## Lattice parameter a and formation energy across a set of crystals of space group Pm-3m that contain nitrogen

We take 6 crystals of space group Pm-3m that contain nitrogen and compare their lattice parameter a and formation energy, calculated with PET-OMAD-S using UPET 0.3.1. The formula alone gives the mean atomic mass. It does not depend on the calculations.

```
crystal  mean atomic mass (u)  a (Å)  formation energy (eV/atom)
TiAl3N4                  23.1  4.099                      -1.400
Sc3AlN4                  27.2  4.387                      -1.803
Ti3InN4                  39.3  4.337                      -1.203
Zr3InN4                  55.6  4.589                      -1.321
Hf3NbN4                  85.6  4.469                      -1.748
Hf3InN4                  88.3  4.549                      -1.293
```

Looking at lattice parameter a, the range runs from 4.099 Å for TiAl3N4 up to 4.589 Å for Zr3InN4. As the lattice parameter a goes up, the mean atomic mass mostly goes up with it. Sc3AlN4 breaks this: its lattice parameter a is larger than that of Ti3InN4, 4.387 Å against 4.337 Å, yet its mean atomic mass is lower, 27.2 u against 39.3 u. Moving down the group, the lattice parameter a changes direction along the way: Ti3InN4 4.337 Å, Zr3InN4 4.589 Å, Hf3InN4 4.549 Å. For the 3 crystals that contain indium, the mean lattice parameter a comes to 4.492 Å. The others average 4.318 Å.